### Table of bulk modulus and Young's modulus for crystals that contain hafnium

The table lists the bulk modulus and Young's modulus of 7 crystals that contain hafnium. All values were calculated with SevenNet-0 in SevenNet.

| crystal | bulk modulus (GPa) | Young's modulus (GPa) |
|---|---|---|
| ZrHf3Ti2N6 (C2/m) | 290 | 289.08 |
| Hf3WC4 (R-3m) | 273 | 308.03 |
| Zr2Hf2Si3GeO16 (P-4m2) | 204 | 234.45 |
| HfCrW (Imma) | 202 | 126.38 |
| Hf2Ta3CrSb2 (Pm) | 156 | 130.92 |
| BaSrHfSnO6 (P2/m) | 149 | 214.07 |
| Zr2HfSi3O12 (P2) | 48 | 62.72 |

The table shows a trend. Where the Young's modulus is higher, the bulk modulus is mostly higher. One exception is BaSrHfSnO6. It has a higher Young's modulus than HfCrW (214.07 GPa against 126.38 GPa), but its bulk modulus is lower (149 GPa against 202 GPa). Hf3WC4 has the highest Young's modulus in the table, 308.03 GPa. Zr2HfSi3O12 has the lowest Young's modulus, 62.72 GPa.